**Crystals of space group P3m1: volume per atom and density from calculations**

For 8 crystals of space group P3m1 we calculated the volume per atom and density with LDA in CP2K, and the table collects the results.

| crystal | volume per atom (Å³) | density (g/cm³) |
|---|---|---|
| Si11Pb | 20.69 | 3.45 |
| In2BP3 | 20.23 | 4.56 |
| Al2BN3 | 8.71 | 3.40 |
| Cd4SeS3 | 25.18 | 5.15 |
| Ga3AlAs4 | 22.23 | 5.00 |
| In2AsN | 20.86 | 6.34 |
| Si4GeC3 | 12.69 | 3.62 |
| Zn5CdS3O3 | 15.72 | 5.14 |

The volume per atom is largest for Cd4SeS3 (25.18 Å³) and smallest for Al2BN3 (8.71 Å³). The density and the volume per atom mostly go up together here. Where the density is higher, the volume per atom is usually larger too.

Not every pair fits. For Zn5CdS3O3 the density is 5.14 g/cm³ and for Si11Pb it is 3.45 g/cm³, so Zn5CdS3O3 is ahead there. Its volume per atom, however, is smaller: 15.72 Å³ for Zn5CdS3O3, 20.69 Å³ for Si11Pb. The rule to keep in mind is simple: density equals mean atomic mass over volume per atom. If the mass is in u and the volume in Å³, a factor of 1.6605 converts the result to g/cm³.